Table of computed electron affinity and band gap for films that contain lithium

The following table presents the electron affinity and band gap of 6 films that contain lithium, as calculated with LDA using Quantum ESPRESSO 7.5. The crystal structures used in these calculations had previously been relaxed with PBE.

| crystal | crystal structure | film | electron affinity (eV) | band gap (eV) |
|---|---|---|---|---|
| Li2CO3(001) | C2/c | 8.7 Å | 1.3 | 5.1 |
| LiCl(10-10) | wurtzite | 10.2 Å | 2.2 | 5.5 |
| Li4SeS(11-20) | R-3m | 8.3 Å | 2.3 | 3.1 |
| LiNbO3(11-20) | R3c | 10.4 Å | 3.9 | 3.1 |
| LiBeAs(100) | P4/nmm | 5.6 Å | 4.0 | 0.5 |
| LiBC5(010) | – | 12 Å, C at the surface | 5.2 | 0.2 |

The electron affinity and the band gap vary largely in opposite directions: a larger electron affinity usually coincides with a smaller band gap. One deviation concerns LiCl(10-10) and Li2CO3(001). The electron affinity is larger for LiCl(10-10), at 2.2 eV against 1.3 eV, but the band gap of LiCl(10-10), 5.5 eV, is larger than that of Li2CO3(001), 5.1 eV. Of all the entries, LiCl(10-10) shows the largest band gap (5.5 eV), while LiBC5(010) shows the smallest band gap (0.2 eV).